This entry collects electron affinity, band gap and ionisation energy for 8 single layers. None of the values is measured: I calculated all of them in Quantum ESPRESSO 7.5 with revPBE. The structures used here had been relaxed beforehand with PBEsol, not with the method of the calculations themselves.

| crystal | electron affinity (eV) | band gap (eV) | ionisation energy (eV) |
|---|---|---|---|
| HfSe2 | 4.8 | 0.59 | 5.4 |
| ZrHf2Ti2S10 | 5.4 | 0.65 | 6.0 |
| Cr2BrClO2 | 4.6 | 0.67 | 5.3 |
| Hf3Se2S4 | 4.9 | 1.03 | 5.9 |
| Hf3SeS5 | 4.9 | 1.17 | 6.1 |
| ScCl3 | 4.1 | 4.00 | 8.1 |
| GaCl3 | 3.7 | 4.13 | 7.8 |
| LaCl3 | 3.5 | 4.72 | 8.2 |

Where one crystal has a larger band gap than another, its electron affinity is usually smaller. Hf3SeS5 has a larger band gap than Cr2BrClO2 (1.17 eV against 0.67 eV), yet its electron affinity is larger: 4.9 eV against 4.6 eV.